### Density, lattice parameter a, maximum zone-centre phonon frequency without LO shift and lattice parameter b of crystals of space group Pmmm that contain nitrogen

Each of the 9 crystals of space group Pmmm that contain nitrogen below appears with its density, lattice parameter a, maximum zone-centre phonon frequency without LO shift and lattice parameter b. The values come from calculations with PET-OMAD-S in UPET 0.3.1.

| crystal | density (g/cm³) | a (Å) | max. phonon at Γ, no LO shift (cm⁻¹) | b (Å) |
|---|---|---|---|---|
| TiNb7N8 | 8.1 | 3.0823 | 615 | 6.1755 |
| Nb7MoN8 | 8.5 | 3.0957 | 610 | 6.1687 |
| HfNb7N8 | 9.2 | 3.1065 | 617 | 6.2118 |
| ZrNb7N8 | 8.3 | 3.1094 | 613 | 6.2185 |
| CaZn2SbN | 5.9 | 3.3200 | 335 | 4.9196 |
| Li3Cu3AsN | 3.2 | 4.2373 | 884 | 4.5981 |
| Hf3Ti5N8 | 9.0 | 4.3302 | 664 | 4.3396 |
| Cu3Ag3AsN | 5.8 | 4.5705 | 866 | 4.6957 |
| Na3Cu3AsN | 2.8 | 4.8507 | 892 | 5.3107 |

CaZn2SbN has the lowest maximum zone-centre phonon frequency without LO shift of the set and Na3Cu3AsN the highest, with 335 cm⁻¹ and 892 cm⁻¹. As a rule, the crystals with the higher maximum zone-centre phonon frequency without LO shift also show the larger lattice parameter a. TiNb7N8 and CaZn2SbN run against this trend: TiNb7N8 has the higher maximum zone-centre phonon frequency without LO shift (615 cm⁻¹ against 335 cm⁻¹), yet its lattice parameter a is smaller, 3.0823 Å against 3.3200 Å. The maximum zone-centre phonon frequency without LO shift shows no steady trend as one element descends its group: TiNb7N8 615 cm⁻¹, ZrNb7N8 613 cm⁻¹, HfNb7N8 617 cm⁻¹.